Here are 13 films with (110) faces. For each one the table gives the mean nearest-neighbour distance and band gap. These are calculated values, from r2SCAN runs in VASP 6.6.1.

```
crystal,crystal structure,film,mean nearest-neighbour distance (Å),band gap (eV)
ZnS(110),zinc blende,7.6 Å,2.27,3.020
AgGaS2(110),I-42d,10.0 Å,2.31,2.098
Cs2PtBr6(110),Fm-3m,7.8 Å,2.76,1.889
AlP(110),zinc blende,5.8 Å,2.33,0.693
Na3Sb(110),Fm-3m,5.3 Å,3.06,0.584
Ge3C2(110),Imm2,4.9 Å,1.99,0.000
VWSi4(110),C2/m,11.7 Å,2.52,0.000
Nb2VCN2(110),I4/mmm,6.5 Å,2.07,0.000
NbO(110),Pm-3m,9.9 Å,2.02,0.000
CuAg(110),P4/nmm,4.0 Å,2.49,0.000
TiAlNi2(110),Heusler,4.1 Å,2.39,0.000
CdAg(110),CsCl type,9.4 Å,2.91,0.000
CaB6(110),Pm-3m,5.8 Å,1.84,0.000
```

Na3Sb(110) has the largest mean nearest-neighbour distance in the table, at 3.06 Å. CaB6(110) has the smallest mean nearest-neighbour distance, at 1.84 Å. Sorting by band gap does not sort by mean nearest-neighbour distance. In this set they seem unrelated.